# Values of effective electron mass, density, volume per atom and band gap in crystals that contain thallium

The table lists the effective electron mass, density, volume per atom and band gap of 7 crystals that contain thallium. All values come from calculations with PBEsol in GPAW. The band gaps from PBEsol usually fall below the measured ones.

| crystal | electron mass (mₑ) | density (g/cm³) | volume per atom (Å³) | band gap (eV) |
|---|---|---|---|---|
| TaTlF8 (Amm2) | 0.456 | 6.5 | 13.7 | 1.7 |
| Tl6SiGeF14 (Cmmm) | 0.482 | 7.2 | 16.7 | 3.4 |
| TlCl (CsCl type) | 0.204 | 7.5 | 26.5 | 1.7 |
| LiTl2BiCl6 (P4/mmm) | 0.189 | 4.8 | 28.8 | 1.4 |
| Tl3I2Br (P4/mmm) | 0.277 | 7.8 | 33.4 | 1.4 |
| InTlI2 (P4/mmm) | 0.267 | 6.8 | 34.8 | 0.8 |
| Cs2Tl2Br3Cl3 (Fmm2) | 0.222 | 4.7 | 35.8 | 0.4 |

A larger band gap generally goes along with a smaller volume per atom in this table, although the trend is not strict. One exception involves Tl6SiGeF14 and TaTlF8. The band gap of Tl6SiGeF14 (3.4 eV) exceeds that of TaTlF8 (1.7 eV), while its volume per atom (16.7 Å³) is larger than that of TaTlF8 (13.7 Å³).